Below are 10 crystals that contain iodine with their band gaps. The values come from calculations with HSE06, run in VASP. The mean atomic mass is not a calculated result. It follows from the formula.

| crystal | structure | mean atomic mass (u) | band gap (eV) |
|---|---|---|---|
| NaCaI3 | cubic perovskite | 88.8 | 3.3 |
| KI | P6_3/mmc | 83.0 | 4.7 |
| AgI | rock salt | 117.4 | 1.9 |
| AgI | wurtzite | 117.4 | 2.5 |
| SnI2 | fluorite | 124.2 | 2.4 |
| KBaI3 | cubic perovskite | 111.4 | 4.0 |
| NaI | rock salt | 74.9 | 4.7 |
| BeI2 | CdI2 type | 87.6 | 3.3 |
| MnI2 | CdI2 type | 102.9 | 3.5 |
| MgI2 | CdI2 type | 92.7 | 4.5 |

The band gap and the mean atomic mass tend to move in opposite directions. A larger band gap mostly goes with a lower mean atomic mass. The tendency does not hold for KBaI3 and NaCaI3. The band gap of KBaI3 is larger (4.0 eV, against 3.3 eV for NaCaI3). Its mean atomic mass is higher (111.4 u, against 88.8 u).